Results for crystals that contain gallium: maximum zone-centre phonon frequency without LO shift, density and minimum optical phonon frequency

The maximum zone-centre phonon frequency without LO shift, density and minimum optical phonon frequency in this table rest on calculations with PET-OMat-S in UPET and cover 9 crystals that contain gallium.

```
crystal,structure,"max. phonon at Γ, no LO shift (cm⁻¹)",density (g/cm³),min. optical phonon at Γ (cm⁻¹)
Y4Ga3BN8,Pm,1606.7,4.8,30
Nb2GaRh,Pmmm,247.3,9.2,95
GaBSbAs,Pmm2,533.7,5.4,87
YSc6GaN8,C2/m,623.6,4.8,-79
AlGaNi2,Heusler,296.1,7.3,152
YSc4GaN6,P4mm,611.9,4.9,-165
GaInBiP,Pmm2,276.0,5.9,45
Ga3Fe3Co4Ni2,P-3m1,257.6,8.6,77
CaGaNi2Si,I4mm,359.4,5.2,108
```

A mean density of 4.8 g/cm³ holds for the 3 crystals that contain yttrium, against 6.9 g/cm³ for the rest. In most pairs of crystals, the one with the higher maximum zone-centre phonon frequency without LO shift has the lower density. One exception involves GaBSbAs and CaGaNi2Si. The maximum zone-centre phonon frequency without LO shift of GaBSbAs (533.7 cm⁻¹) exceeds that of CaGaNi2Si (359.4 cm⁻¹), while its density (5.4 g/cm³) is higher than that of CaGaNi2Si (5.2 g/cm³). Negative entries in this table stand for imaginary phonon frequencies. Where one appears, the structure is not stable in the form given.